Table of formation energy and lattice parameter a for crystals of space group P-4m2

For 6 crystals of space group P-4m2, we worked out the formation energy and lattice parameter a. The method was PBE+rVV10L, and the program was VASP. The table shows the values.

| crystal | formation energy (eV/atom) | a (Å) |
|---|---|---|
| HfSnO4 | -2.623 | 3.58 |
| HfNbO4 | -2.935 | 3.58 |
| Li2MnCoP2 | -0.670 | 3.69 |
| KMgScN2 | -0.843 | 3.92 |
| ZnGeAs2 | -0.108 | 4.03 |
| ZrHfO4 | -3.552 | 3.60 |

In most cases, a larger lattice parameter a goes with a higher formation energy. There may be exceptions. The trend does not hold for ZrHfO4 and HfSnO4. ZrHfO4 has a lattice parameter a of 3.60 Å and HfSnO4 one of 3.58 Å. Still, the formation energy of ZrHfO4 is lower: -3.552 eV/atom against -2.623 eV/atom.